Calculated formation energy, density and lattice parameter a of crystals with the Heusler structure that contain molybdenum

The table lists the formation energy, density and lattice parameter a of 9 crystals with the Heusler structure that contain molybdenum, calculated with PBEsol in SIESTA. Unlike the other columns, the mean atomic mass is not calculated but taken from the formula.

\begin{tabular}{lrrrr}
\hline
crystal & formation energy (eV/atom) & density (g/cm³) & a (Å) & mean atomic mass (u) \\
\hline
AlFe2Mo & -0.1931 & 8.02 & 5.79 & 58.66 \\
TiNbMo2 & -0.1012 & 8.69 & 6.34 & 83.17 \\
TiTaMo2 & -0.1272 & 10.96 & 6.34 & 105.18 \\
TaNbMo2 & -0.1590 & 11.81 & 6.40 & 116.44 \\
RuWMo2 & 0.1921 & 13.09 & 6.23 & 119.20 \\
Ta2GaMo & 0.0012 & 13.42 & 6.39 & 131.89 \\
TaWMo2 & -0.1432 & 14.49 & 6.34 & 139.17 \\
Ta2CdMo & 0.2672 & 13.63 & 6.53 & 142.56 \\
Ta2HgMo & 0.1644 & 15.69 & 6.53 & 164.61 \\
\hline
\end{tabular}

Crystals that contain tantalum, 6 in number, have a mean lattice parameter a of 6.42 Å, while the rest average 6.12 Å. In general, the mean atomic mass is higher where the lattice parameter a is larger. TaNbMo2 has a larger lattice parameter a than TaWMo2, 6.40 Å against 6.34 Å. Its mean atomic mass is nevertheless lower, 116.44 u against 139.17 u.